This table gives the band gap, Poisson's ratio and longitudinal speed of sound of 11 crystals that contain bromine. The values come from r2SCAN calculations run in the unnamed code.

| crystal | structure | band gap (eV) | Poisson's ratio | longitudinal speed of sound (km/s) |
|---|---|---|---|---|
| Th2BrN2Cl | P2_1/m | 2.9 | 0.2482 | 3.82 |
| CuBr | zinc blende | 0.9 | 0.3934 | 3.51 |
| CoPtBr6 | R-3 | 1.0 | 0.2590 | 3.24 |
| ThBrN | P4/nmm | 3.0 | 0.1877 | 3.04 |
| Cs2Rb3KBr6 | Cmmm | 4.9 | 0.2636 | 2.71 |
| K2SeBr6 | Fm-3m | 1.9 | 0.2813 | 2.64 |
| AgBr | zinc blende | 1.5 | 0.4636 | 2.63 |
| Cs2InSbBr6 | Fm-3m | 0.3 | 0.2964 | 2.60 |
| Rb2SeBr6 | Fm-3m | 2.0 | 0.2683 | 2.44 |
| SrNiBr6 | R-3m | 0.0 | 0.2756 | 2.28 |
| Cs2SeBr6 | Fm-3m | 2.1 | 0.2566 | 2.21 |

The band gap and the Poisson's ratio tend to move in opposite directions. Where the band gap is larger, the Poisson's ratio is mostly lower. AgBr and SrNiBr6 go against this tendency. AgBr has the larger band gap of the two (1.5 eV against 0.0 eV). Yet its Poisson's ratio is higher (0.4636 against 0.2756). Consider the series K2SeBr6 1.9 eV, Rb2SeBr6 2.0 eV, Cs2SeBr6 2.1 eV. One element moves down its group, and the band gap rises at every step. Cs2Rb3KBr6 has the largest band gap, with 4.9 eV. SrNiBr6 has the smallest, with 0.0 eV.